This table holds calculated band gaps for 12 crystals with the wurtzite structure. The calculations used TASK and were run in VASP 6.6.1. Structures were taken from an earlier relaxation with r2SCAN. The mean atomic mass is not a calculated result. It follows from the formula.

| crystal | band gap (eV) | mean atomic mass (u) |
|---|---|---|
| GaN | 3.0 | 41.87 |
| InAs | 0.6 | 94.87 |
| InSb | 0.3 | 118.29 |
| GaP | 2.3 | 50.35 |
| InN | 0.6 | 64.41 |
| SiGe | 1.0 | 50.36 |
| AlAs | 2.9 | 50.95 |
| ZnSe | 3.0 | 72.18 |
| CdSe | 2.0 | 95.69 |
| AlN | 6.0 | 20.49 |
| MgSe | 5.1 | 51.64 |
| HgSe | 0.0 | 139.78 |

Of all crystals listed, AlN has the largest band gap (6.0 eV) and HgSe the smallest (0.0 eV). A higher mean atomic mass tends to go with a smaller band gap. This is a tendency, not a strict rule. Compare ZnSe with SiGe. The mean atomic mass is 72.18 u for ZnSe and 50.36 u for SiGe. The band gap is 3.0 eV for ZnSe and 1.0 eV for SiGe, so ZnSe has the larger band gap despite its higher mean atomic mass. The 3 crystals that contain indium have a mean band gap of 0.5 eV. The others have a mean of 2.8 eV.